### Crystals that contain tin: maximum atomic spin moments

This table covers maximum atomic spin moments for 6 crystals that contain tin. The numbers come from calculations. They were run in VASP with BLYP. Before these calculations, the structures were relaxed. The method for that step was PBEsol. The mean atomic mass is known from the formula alone. The calculations do not produce it.

\begin{tabular}{lrrr}
\hline
crystal & structure & max. spin moment of an atom (μB) & mean atomic mass (u) \\
\hline
CaMnSn & P4/nmm & 3.349 & 71.24 \\
Fe3Sn & P6\_3/mmc & 2.178 & 71.56 \\
Fe2Sn & Cmmm & 1.734 & 76.80 \\
VSnO2 & R-3m & 1.715 & 50.41 \\
Mn3Sn & P6\_3/mmc & 1.634 & 70.88 \\
FeIr3Sn4 & R3 & 1.597 & 138.42 \\
\hline
\end{tabular}

There is no clear trend between the mean atomic mass and the maximum atomic spin moment. High and low values are mixed. CaMnSn has the largest maximum atomic spin moment in the table, at 3.349 μB. FeIr3Sn4 has the smallest, at 1.597 μB. A similar mean atomic mass does not mean a similar maximum atomic spin moment. CaMnSn has 71.24 u and Mn3Sn has 70.88 u. Yet their maximum atomic spin moment values are 3.349 μB and 1.634 μB.